# Calculated formation energy, volume per atom and density of states near the Fermi level of crystals of space group R-3m that contain nitrogen

Here I report calculated formation energy, volume per atom and density of states near the Fermi level for 8 crystals of space group R-3m that contain nitrogen. All values come from PBEsol calculations carried out in Quantum ESPRESSO 7.5.

| crystal | formation energy (eV/atom) | volume per atom (Å³) | DOS within 0.2 eV of the Fermi level (states/eV per atom) |
|---|---|---|---|
| ZrTi4N5 | -1.930 | 9.788 | 0.4 |
| Hf3V2N5 | -1.611 | 10.245 | 0.5 |
| Ta2Nb3N5 | -1.162 | 10.492 | 0.4 |
| Nb5CN4 | -1.100 | 10.612 | 0.4 |
| ZrMoN2 | -1.143 | 10.740 | 0.5 |
| Zr2Ti2CN3 | -1.686 | 10.786 | 0.3 |
| Zr4TiN5 | -1.942 | 11.299 | 0.3 |
| Zr3Hf2N5 | -1.971 | 11.626 | 0.3 |

Crystals with a higher density of states near the Fermi level tend to have a higher formation energy as well. An exception is found for Hf3V2N5 and Nb5CN4: the density of states near the Fermi level of Hf3V2N5 is higher (0.5 states/eV per atom against 0.4 states/eV per atom), yet its formation energy is lower (-1.611 eV/atom against -1.100 eV/atom). I find the highest formation energy for Nb5CN4 and the lowest for Zr3Hf2N5, at -1.100 eV/atom and -1.971 eV/atom respectively.